**Crystals that contain strontium: transverse speed of sound and formation energy**

Using CP2K 2026.2 and PBE, I worked out the transverse speed of sound and formation energy of 7 crystals that contain strontium. The results are gathered in the table.

| crystal | transverse speed of sound (km/s) | formation energy (eV/atom) |
|---|---|---|
| LiSrH3 (cubic perovskite) | 4.03 | -0.53 |
| SrScGeH (P-6m2) | 2.62 | -0.56 |
| SrCaH4 (P4/nmm) | 3.41 | -0.53 |
| Sr4TeSe3 (Pm-3m) | 2.42 | -1.98 |
| Sr4Te3Se (Pm-3m) | 2.25 | -1.83 |
| SrSnO3 (cubic perovskite) | 3.81 | -2.03 |
| SrIn2Si2 (I4/mmm) | 1.57 | -0.06 |

SrIn2Si2 has the highest formation energy here (-0.06 eV/atom), while SrSnO3 sits at the other end with -2.03 eV/atom. The formation energy tells me little about the transverse speed of sound here. The two do not seem to be related in any clear way. The 3 crystals that contain hydrogen average -0.54 eV/atom in formation energy. The remaining ones average -1.47 eV/atom.